## Summary of work function and density of states near the Fermi level in films that contain vanadium

For 6 films that contain vanadium, we calculated the work function and density of states near the Fermi level with LDA, using SIESTA, and collect the results here. Prior to these calculations, each structure was relaxed using PBEsol.

```json
[
  {"crystal": "Ta2V(001)", "crystal structure": "Fmmm", "film": "6.6 Å", "work function (eV)": 4.6, "DOS within 0.2 eV of the Fermi level (states/eV per atom)": 1.3},
  {"crystal": "VRh5Ir3(100)", "crystal structure": "–", "film": "8 Å, Ir at the surface", "work function (eV)": 4.8, "DOS within 0.2 eV of the Fermi level (states/eV per atom)": 1.2},
  {"crystal": "VRh8(100)", "crystal structure": "–", "film": "8 Å, Rh at the surface", "work function (eV)": 4.6, "DOS within 0.2 eV of the Fermi level (states/eV per atom)": 1.2},
  {"crystal": "ZrVP(001)", "crystal structure": "Pnma", "film": "3.9 Å", "work function (eV)": 3.6, "DOS within 0.2 eV of the Fermi level (states/eV per atom)": 1.1},
  {"crystal": "ScVSi2(010)", "crystal structure": "Pmc2_1", "film": "15.1 Å", "work function (eV)": 3.4, "DOS within 0.2 eV of the Fermi level (states/eV per atom)": 0.7},
  {"crystal": "BaSrVO4(001)", "crystal structure": "–", "film": "13 Å, Ba at the surface", "work function (eV)": 0.8, "DOS within 0.2 eV of the Fermi level (states/eV per atom)": 0.3}
]
```

As the density of states near the Fermi level rises, the work function mostly rises too, though not in every case. Compare Ta2V(001) and VRh5Ir3(100): Ta2V(001) has the higher density of states near the Fermi level, 1.3 states/eV per atom against 1.2 states/eV per atom, yet its work function of 4.6 eV is smaller than the 4.8 eV found for VRh5Ir3(100). The largest work function in the table belongs to VRh5Ir3(100) (4.8 eV), the smallest to BaSrVO4(001) (0.8 eV).